The table lists the gap between filled and empty levels and defect formation energy of 9 point defects in crystals that contain tin, which we calculate with PBE in Quantum ESPRESSO.

| crystal | crystal structure | defect | gap between filled and empty levels (eV) | defect formation energy (eV) |
|---|---|---|---|---|
| Zn2GeSnO6 | R3 | Zn-on-Sn antisite, cell of 40 atoms | 0.000 | 3.52 |
| MnSnO3 | R-3 | Mn interstitial, cell of 41 atoms | 0.000 | 2.86 |
| Si3Sn | R3m | Si-on-Sn antisite, cell of 28 atoms | 0.335 | 0.09 |
| SnS2 | Fd-3m | Sn-on-S antisite, cell of 24 atoms | 0.000 | 2.24 |
| SiGeSn2O8 | C2/m | Si-on-Sn antisite, cell of 36 atoms | 1.000 | −2.43 |
| Si5Sn | P31m | Si-on-Sn antisite, cell of 36 atoms | 0.340 | 0.26 |
| Si4Ge3Sn | R3m | Si vacancy (site 3 of 4), cell of 31 atoms | 0.000 | 1.08 |
| HfSnO4 | Cmmm | Hf-on-Sn antisite, cell of 24 atoms | 2.425 | −5.59 |
| Cd2GeSnO6 | R3 | Sn-on-Ge antisite, cell of 40 atoms | 1.145 | 0.06 |

The gap between filled and empty levels and the defect formation energy tend to run in opposite directions: where the gap between filled and empty levels is larger, the defect formation energy is usually lower. A comparison of the Si-on-Sn antisite in Si5Sn and the Si-on-Sn antisite in Si3Sn runs against this tendency. The Si-on-Sn antisite in Si5Sn has the larger gap between filled and empty levels of the two (0.340 eV against 0.335 eV), while its defect formation energy (0.26 eV) is higher than that of the Si-on-Sn antisite in Si3Sn (0.09 eV).